## Computed ionisation energy, mean nearest-neighbour distance and minimum direct gap for films that contain fluorine

For 9 films that contain fluorine, the ionisation energy, mean nearest-neighbour distance and minimum direct gap given here were obtained from PBEsol calculations carried out with the unnamed plane-wave code.

| crystal | crystal structure | film | ionisation energy (eV) | mean nearest-neighbour distance (Å) | minimum direct gap (eV) |
|---|---|---|---|---|---|
| GaInF6(11-20) | R-3 | 5.2 Å | 9.83 | 1.862 | 3.85 |
| BaNiF6(11-20) | – | 11 Å, F at the surface | 8.31 | 1.902 | 1.15 |
| SrGeF6(110) | Fm-3m | 14.9 Å | 7.92 | 1.876 | 4.77 |
| ThNa2F6(10-10) | P-62m | 15.6 Å | 7.83 | 2.258 | 6.59 |
| K2NaAlF6(110) | Fm-3m | 11.5 Å | 7.49 | 2.029 | 5.61 |
| PbClF(100) | P4/nmm | 4.1 Å | 7.02 | 2.473 | 3.83 |
| Cs2PtBr4F2(110) | – | 8 Å, F at the surface | 5.81 | 2.467 | 1.67 |
| HfNF(110) | half-Heusler | 16.3 Å | 5.03 | 2.155 | 3.45 |
| BaAlGeF(101) | P4/nmm | 3.9 Å | 3.38 | 2.511 | 0.67 |

In general, a higher ionisation energy goes along with a smaller mean nearest-neighbour distance in this set. This is not without exceptions. PbClF(100), whose ionisation energy of 7.02 eV is higher than that of HfNF(110) (5.03 eV), has a mean nearest-neighbour distance of 2.473 Å, which is larger than the 2.155 Å of HfNF(110).